For 16 films with (100) faces, we collect here the maximum atomic spin moment and surface energy as obtained from PBE calculations carried out in VASP 6.6.1.

| crystal | crystal structure | film | max. spin moment of an atom (μB) | surface energy (J/m²) |
|---|---|---|---|---|
| BaSrCuO3(100) | Pmmn | 7.4 Å | 0.08 | 1.0 |
| IrSnO4(100) | Cmmm | 6.6 Å | 0.31 | 1.2 |
| Ni3Pt2(100) | C2/m | 3.7 Å | 0.87 | 2.0 |
| NiPd(100) | Pmmn | 9.4 Å | 0.89 | 1.7 |
| BaCoCuAs2(100) | I-4m2 | 8.3 Å | 1.09 | 0.6 |
| FeNiB2(100) | I-4m2 | 7.4 Å | 1.82 | 2.8 |
| YFe2B2(100) | I4/mmm | 3.6 Å | 1.99 | 2.2 |
| CoNiPt(100) | Imm2 | 4.0 Å | 2.05 | 2.1 |
| MnCoB2(100) | Pmn2_1 | 7.6 Å | 2.95 | 2.9 |
| FeRh2Sb(100) | I4/mmm | 6.1 Å | 3.00 | 1.5 |
| Fe3Co2Pd(100) | Cmmm | 4.0 Å | 3.05 | 1.9 |
| VMnO4(100) | Cmmm | 12.7 Å | 3.11 | 0.6 |
| FeNiPt(100) | Imm2 | 5.4 Å | 3.16 | 2.1 |
| MnFeNiPd(100) | Ama2 | 6.5 Å | 3.90 | 1.5 |
| LiMnAsO4(100) | I-4 | 5.0 Å | 4.40 | 0.5 |
| GdScO3(100) | Pnma | 8.7 Å | 6.78 | 1.1 |

For these crystals, the surface energy and the maximum atomic spin moment appear to vary independently of one another. Averaged over the 4 crystals that contain manganese, the maximum atomic spin moment is 3.59 μB, while the remaining crystals average 2.09 μB. At one end of the range stands GdScO3(100), with a maximum atomic spin moment of 6.78 μB, and at the other BaSrCuO3(100), with 0.08 μB.